Results for crystals that contain nickel: volume per atom and formation energy

The following table contains calculated values of the volume per atom and formation energy for 10 crystals that contain nickel. The calculations were performed in VASP 6.6.1 with PBE. The values of mean atomic mass were taken from the formulas and are not outputs of the calculations.

| crystal | structure | mean atomic mass (u) | volume per atom (Å³) | formation energy (eV/atom) |
|---|---|---|---|---|
| Cs2RbNi2Au5 | Amm2 | 145.35 | 27.1 | -0.062 |
| Pr12Ni6Pb | Im-3 | 118.44 | 27.6 | -0.273 |
| Ni2Pt | Immm | 104.16 | 12.6 | -0.073 |
| Nd2Ni3Si2 | P2_1/c | 74.39 | 18.0 | -0.674 |
| Tb3Cr4Ni9C2 | P6/mmm | 68.72 | 13.6 | -0.109 |
| Ca2Co2NiGe2 | Pmma | 57.43 | 18.1 | -0.367 |
| LaNi6Si4 | P-6m2 | 54.86 | 13.2 | -0.636 |
| Nb2NiC2 | P4/mbm | 53.71 | 10.8 | 0.007 |
| Pr2Cr12Ni9C6 | Fm-3m | 51.93 | 10.8 | 0.151 |
| FeNiP4 | P4/mmm | 39.74 | 13.4 | -0.169 |

As a rule, though not without exceptions, the crystals with the larger volume per atom are also those with the higher mean atomic mass. One exception is Ca2Co2NiGe2, compared with Ni2Pt. Although the volume per atom of Ca2Co2NiGe2 is larger (18.1 Å³ against 12.6 Å³), its mean atomic mass (57.43 u) is lower than that of Ni2Pt (104.16 u).

A second exception is given by FeNiP4 and Nb2NiC2. Of the two, the larger volume per atom belongs to FeNiP4 (13.4 Å³, against 10.8 Å³ for Nb2NiC2), while its mean atomic mass of 39.74 u is nonetheless lower than the 53.71 u of Nb2NiC2. Separating the 3 crystals that contain carbon from the rest gives mean volumes per atom of 11.7 Å³ and 18.6 Å³, respectively.